Calculated Fermi velocities of crystals that contain aluminium

The table below holds the Fermi velocities of 13 crystals that contain aluminium, obtained from LDA calculations performed in SIESTA. Before the calculations, each crystal structure was relaxed with PBEsol. Mean atomic masses follow from the composition and are not outputs of the calculations.

| crystal | mean Fermi velocity (×10⁵ m/s) | mean atomic mass (u) |
|---|---|---|
| NbAlRu2 (P4/mmm) | 4.3 | 80.51 |
| Al3Co (R-3m) | 4.8 | 34.97 |
| AlPt (P4/mmm) | 9.1 | 111.03 |
| NbAlIr2 (P4/mmm) | 6.7 | 126.08 |
| NbAlRh2 (P4/mmm) | 5.6 | 81.43 |
| MgAl (Fd-3m) | 10.2 | 25.64 |
| TiAlCoRh (Pmmm) | 2.6 | 59.17 |
| NbAlCo2 (P4/mmm) | 3.9 | 59.44 |
| AlRh2Ir (P4/mmm) | 3.7 | 106.26 |
| MgAl2 (CdI2 type) | 11.7 | 26.09 |
| AlGaCo2 (P4/mmm) | 2.6 | 53.64 |
| TiAlCo2 (P4/mmm) | 2.8 | 48.18 |
| ZnAl (Fd-3m) | 13.6 | 46.18 |

The Fermi velocity varies without a discernible dependence on the mean atomic mass.